## Defect formation energy and maximum shift of a host atom of hydrogen interstitials in crystals that contain nitrogen

In this table, 10 hydrogen interstitials in crystals that contain nitrogen appear with their defect formation energy and maximum shift of a host atom. None of the numbers were measured. All were calculated with PBEsol in VASP 6.6.1.

```
crystal     crystal structure                            defect  defect formation energy (eV)  max. shift of a host atom (Å)
Zr3HfN4                 Pm-3m  H interstitial, cell of 33 atoms                          1.34                           0.13
Mg4Si3SnN8                P-4  H interstitial, cell of 33 atoms                          2.38                           0.39
HfTiN2                  P-6m2  H interstitial, cell of 37 atoms                          0.71                           0.05
Li3N                 P6_3/mmc  H interstitial, cell of 25 atoms                          1.19                           0.09
V3Ga3N8                    Pm  H interstitial, cell of 29 atoms                         -0.61                           0.53
Si3N4                   I-43d  H interstitial, cell of 29 atoms                          2.90                           0.09
WN                  NiAs type  H interstitial, cell of 37 atoms                          1.88                           0.08
GaIn2N3                  Imm2  H interstitial, cell of 31 atoms                          0.72                           0.57
ScGaIn2N4                P3m1  H interstitial, cell of 33 atoms                          1.13                           0.24
Al7GaN8                  Pmm2  H interstitial, cell of 33 atoms                          2.88                           0.17
```

At the top end of the maximum shift of a host atom range stands the H interstitial in GaIn2N3 with 0.57 Å. The bottom end is the H interstitial in HfTiN2 with 0.05 Å. No clear connection between maximum shift of a host atom and defect formation energy can be seen in these data. The 4 crystals that contain gallium have a mean maximum shift of a host atom of 0.38 Å. For the others, the mean is 0.14 Å. For the defects, which are all neutral, energies are given relative to the pure elements as the source and sink of atoms.